For 12 crystals of space group F-43m, the table gives volume per atom, elastic constant C44 and maximum zone-centre phonon frequency without LO shift. The values come from EAM calculations run in LAMMPS 22 Jul 2025.

| crystal | volume per atom (Å³) | C44 (GPa) | max. phonon at Γ, no LO shift (cm⁻¹) |
|---|---|---|---|
| TiTaNi4 | 12.680 | 80.84 | 415.5 |
| TiCu4Pt | 12.752 | 75.95 | 408.4 |
| TiPd5 | 16.011 | 53.52 | 319.8 |
| FeNi2Pt | 11.547 | 115.25 | 261.3 |
| TiCoPtMo | 15.011 | 76.46 | 254.2 |
| AlCu2Mo | 14.233 | 57.88 | 251.9 |
| AlNiCuAu | 14.035 | 52.92 | 250.3 |
| AlNiCuAg | 14.326 | 45.18 | 243.3 |
| TaAlCuPt | 15.547 | 46.18 | 220.1 |
| NiCu2Ag | 13.519 | 72.78 | 213.3 |
| FePd2Pt | 13.771 | 64.82 | 199.8 |
| FeCoAgPb | 17.112 | 29.85 | 164.3 |

On the whole, volume per atom runs against elastic constant C44: where the elastic constant C44 is higher, the volume per atom tends to be smaller. The trend does not hold for TiPd5 and AlNiCuAg. Although the elastic constant C44 of TiPd5 is higher (53.52 GPa versus 45.18 GPa), its volume per atom is larger (16.011 Å³ versus 14.326 Å³). Likewise, TiCoPtMo has a higher elastic constant C44 than AlNiCuAu, 76.46 GPa compared with 52.92 GPa, while its volume per atom is larger, with 15.011 Å³ for TiCoPtMo and 14.035 Å³ for AlNiCuAu. A mean elastic constant C44 of 50.54 GPa holds for the 4 crystals that contain aluminium, against 71.18 GPa for the rest. FeNi2Pt and FeCoAgPb mark the two ends of the range in elastic constant C44, with 115.25 GPa and 29.85 GPa.